Calculated effective electron mass, extinction coefficient at 589 nm, minimum direct gap and effective hole mass of crystals that contain arsenic

Below are the effective electron mass, extinction coefficient at 589 nm, minimum direct gap and effective hole mass of 15 crystals that contain arsenic. These were computed, not measured. We used r2SCAN as run in VASP.

```
crystal             electron mass (mₑ)  extinction coefficient at 589 nm  minimum direct gap (eV)  hole mass (mₑ)
CaMg2AsN (P4/mmm)                 0.07                              0.60                      0.4           0.172
ZnBeSn2As4 (I-42m)                0.13                              1.15                      0.6           0.114
CuSiAsS (R3m)                     0.25                              0.50                      0.6           0.381
Mg2AsP7 (P1)                      0.42                              0.31                      0.8           0.379
ScAg2AsS4 (P2/m)                  0.20                              1.72                      0.9           0.210
GaAs (wurtzite)                   0.05                              0.24                      0.9           0.138
ZnBeSi2As4 (I-42m)                0.17                              0.33                      1.0           0.213
CdSiAs2 (I-42d)                   0.08                              0.42                      1.1           0.158
MgSiAs2 (I-42d)                   0.35                              0.01                      1.5           0.259
Mg2SiSnAs4 (I-4)                  0.14                              0.32                      1.6           0.298
BaSrAs2O6 (Cm)                    0.37                              0.01                      2.2           0.932
AlAs (wurtzite)                   0.31                              0.00                      2.3           0.328
Ba2TaAsO6 (Fm-3m)                 0.69                              0.00                      2.6           0.320
BAs (zinc blende)                 0.29                              0.00                      3.4           0.219
BaHfAs2O8 (P-3m1)                 0.49                              0.00                      4.7           1.977
```

The 3 crystals that contain barium had a mean extinction coefficient at 589 nm of 0.00. The others averaged 0.47. We saw a tendency in the table. Where the minimum direct gap was larger, the extinction coefficient at 589 nm was mostly lower. The tendency failed for ScAg2AsS4 and CuSiAsS. ScAg2AsS4 had a larger minimum direct gap (0.9 eV against 0.6 eV). But its extinction coefficient at 589 nm of 1.72 was higher than the 0.50 of CuSiAsS.